**Computed volume per atom and density for crystals of space group P-1**

The volume per atom and density reported here for 21 crystals of space group P-1 are calculated values. They were obtained with VASP, using PBE. The mean atomic mass is given for reference and is derived from the chemical formula alone.

| crystal | volume per atom (Å³) | mean atomic mass (u) | density (g/cm³) |
|---|---|---|---|
| B6N | 9.59 | 11.3 | 2 |
| NbC2 | 10.67 | 39.0 | 6 |
| MgO | 11.38 | 20.2 | 3 |
| CaB6 | 12.80 | 15.0 | 2 |
| Al2H | 12.82 | 18.3 | 2 |
| TaPbO4 | 13.67 | 75.4 | 9 |
| NaCuH4 | 13.78 | 15.1 | 2 |
| Na3AlO3 | 14.02 | 20.6 | 2 |
| Ir | 15.39 | 192.2 | 21 |
| CdF2 | 16.02 | 50.1 | 5 |
| KF | 17.31 | 29.0 | 3 |
| Tm2GeF2 | 19.12 | 89.7 | 8 |
| WS2 | 20.98 | 82.7 | 7 |
| ZnS | 21.26 | 48.7 | 4 |
| K3TaO3 | 22.99 | 49.5 | 4 |
| Na4AlO | 23.18 | 22.5 | 2 |
| ScIn4 | 24.69 | 100.8 | 7 |
| Hg3H2 | 26.13 | 120.8 | 8 |
| MoTe2 | 27.77 | 117.0 | 7 |
| Si2Te4S | 27.89 | 85.5 | 5 |
| MgI2 | 51.60 | 92.7 | 3 |

The volume per atom is largest for MgI2 (51.60 Å³) and smallest for B6N (9.59 Å³). In general, a higher mean atomic mass is accompanied by a larger volume per atom. This trend is not followed by Ir and Na4AlO. For Ir, the mean atomic mass is 192.2 u and the volume per atom is 15.39 Å³, while for Na4AlO they are 22.5 u and 23.18 Å³. Thus the mean atomic mass of Ir is higher, but its volume per atom is smaller. Calculations with PBE typically give slightly too large volumes and, as a consequence, slightly too low densities.